**Calculated Poisson's ratio, longitudinal speed of sound, birefringence and elastic constant C44 for crystals that contain nitrogen**

I calculated the Poisson's ratio, longitudinal speed of sound, birefringence and elastic constant C44 of 6 crystals that contain nitrogen with PBEsol in VASP, and the table below lists the results.

```
crystal           Poisson's ratio  longitudinal speed of sound (km/s)  birefringence, extraordinary less ordinary index  C44 (GPa)
Hf3N4 (Fd-3m)                0.32                               5.786                                            0.0000      116.2
Mg4HfN4 (P-43m)              0.27                               7.088                                            0.0000       71.8
Al2GaB3N6 (P3m1)             0.26                              10.492                                            0.0248      115.2
AlGaB2N4 (P-42m)             0.22                              10.714                                            0.0482      215.2
LiCSN (P6_3mc)               0.36                               4.147                                            0.3448        3.3
B4PN3 (P-43m)                0.15                              13.957                                            0.0000      308.1
```

Of all entries, B4PN3 comes out with the highest longitudinal speed of sound (13.957 km/s), while LiCSN has the lowest (4.147 km/s). The order by longitudinal speed of sound is the exact reverse of the order by Poisson's ratio, without exception. For the 3 entries that contain boron, the mean longitudinal speed of sound comes to 11.721 km/s, compared with 5.674 km/s for all others. Calculations like these do not show whether all of these crystals can be made, and some of them exist only on paper.